# Results for crystals of space group Im-3m that contain gallium: density and volume per atom

We calculated density and volume per atom for 6 crystals of space group Im-3m that contain gallium with MACE-MPA-0 in MACE 0.3.16, and the results are collected in the table below.

| crystal | density (g/cm³) | volume per atom (Å³) |
|---|---|---|
| CrGa4 | 5.988 | 18.4 |
| MnGa4 | 6.194 | 17.9 |
| Ga4Co | 6.646 | 16.9 |
| Ga4Fe | 6.657 | 16.7 |
| Ga4CoIr3 | 13.735 | 13.8 |
| Ga4Co3Ir | 10.594 | 12.7 |

For volume per atom, the range runs from 12.7 Å³ for Ga4Co3Ir up to 18.4 Å³ for CrGa4. In most cases a higher density goes along with a smaller volume per atom. Ga4CoIr3 goes against this: its density is higher than that of Ga4Co3Ir (13.735 g/cm³ against 10.594 g/cm³), yet its volume per atom is larger (13.8 Å³ against 12.7 Å³). For Ga4CoIr3, the heavier atoms (114 u on average, versus 81 u for Ga4Co3Ir) are what make it denser, even though each atom takes up more space than in Ga4Co3Ir. Taking the 3 crystals that contain cobalt as one group, their mean volume per atom is 14.5 Å³, while the rest of the table averages 17.7 Å³.